**Calculated volume per atom, density and minimum direct gap across crystals of space group P3m1**

The table below collects the calculated volume per atom, density and minimum direct gap of 10 crystals of space group P3m1, obtained with PBE in VASP 6.6.1. Mean atomic masses are taken from the formula rather than from the calculations.

```json
[
  {"crystal": "In6AsP5", "mean atomic mass (u)": 76.56, "volume per atom (Å³)": 26.941, "density (g/cm³)": 4.7, "minimum direct gap (eV)": 0.18},
  {"crystal": "MgZnTeSe", "mean atomic mass (u)": 74.06, "volume per atom (Å³)": 28.642, "density (g/cm³)": 4.3, "minimum direct gap (eV)": 0.47},
  {"crystal": "Zn5PbSe3S3", "mean atomic mass (u)": 72.27, "volume per atom (Å³)": 24.061, "density (g/cm³)": 5.0, "minimum direct gap (eV)": 1.29},
  {"crystal": "Zn5PbS6", "mean atomic mass (u)": 60.54, "volume per atom (Å³)": 22.181, "density (g/cm³)": 4.5, "minimum direct gap (eV)": 1.31},
  {"crystal": "Si3Pb2C5", "mean atomic mass (u)": 55.87, "volume per atom (Å³)": 13.570, "density (g/cm³)": 6.8, "minimum direct gap (eV)": 0.21},
  {"crystal": "GaSbN2", "mean atomic mass (u)": 54.87, "volume per atom (Å³)": 17.023, "density (g/cm³)": 5.4, "minimum direct gap (eV)": 0.69},
  {"crystal": "Mg3CdSe2S2", "mean atomic mass (u)": 50.92, "volume per atom (Å³)": 25.695, "density (g/cm³)": 3.3, "minimum direct gap (eV)": 2.05},
  {"crystal": "AlBSbP", "mean atomic mass (u)": 47.63, "volume per atom (Å³)": 19.809, "density (g/cm³)": 4.0, "minimum direct gap (eV)": 1.08},
  {"crystal": "CaGaSiH", "mean atomic mass (u)": 34.72, "volume per atom (Å³)": 17.301, "density (g/cm³)": 3.3, "minimum direct gap (eV)": 1.33},
  {"crystal": "ZrSi3C4", "mean atomic mass (u)": 27.94, "volume per atom (Å³)": 11.904, "density (g/cm³)": 3.9, "minimum direct gap (eV)": 1.20}
]
```

Broadly, the density and the minimum direct gap move in opposite directions, with some exceptions. An exception appears with Zn5PbSe3S3 and MgZnTeSe. Although Zn5PbSe3S3 has the higher density (5.0 g/cm³ against 4.3 g/cm³), its minimum direct gap of 1.29 eV is larger than the 0.47 eV of MgZnTeSe.

A further exception is found for Zn5PbS6 and AlBSbP. Zn5PbS6 has the higher density (4.5 g/cm³ against 4.0 g/cm³), yet its minimum direct gap of 1.31 eV is larger than the 1.08 eV of AlBSbP. Averaged over the 3 crystals that contain sulfur, the minimum direct gap comes to 1.55 eV, while the others average 0.74 eV. Between In6AsP5 and Mg3CdSe2S2 lies the full spread in minimum direct gap, from 0.18 eV to 2.05 eV.